The effective electron mass and minimum direct gap of 8 crystals that contain oxygen in this table come from r2SCAN+rVV10 calculations in VASP 6.6.1. The structures used here are r2SCAN+D3(BJ) relaxations. The atomic mass column is taken from the chemical formula alone.

```
crystal,structure,mean atomic mass (u),electron mass (mₑ),minimum direct gap (eV)
Si3GeO8,I-42m,24,0.5,4.911
Mg3H4O5,P-3m1,13,0.5,4.845
FeC5O5,C2/c,18,3.7,3.874
Al2Ge4O11,P-1,31,0.4,2.937
MgSnO2,P4mm,44,0.5,2.414
TeH2O4,P2_12_12_1,28,0.6,2.335
SnO,Pmn2_1,67,0.3,2.327
ZnSnO2,P2_1/m,54,0.4,1.664
```

The largest minimum direct gap belongs to Si3GeO8 (4.911 eV), the smallest to ZnSnO2 (1.664 eV). The mean atomic mass and the minimum direct gap tend to move in opposite directions: a higher mean atomic mass mostly comes with a smaller minimum direct gap. Compare Si3GeO8 and Mg3H4O5: the mean atomic mass is higher for Si3GeO8 (24 u, against 13 u), but the minimum direct gap is larger (4.911 eV, against 4.845 eV). Split by whether they contain tin, the crystals give mean minimum direct gap values of 2.135 eV (3 crystals) and 3.780 eV (the rest).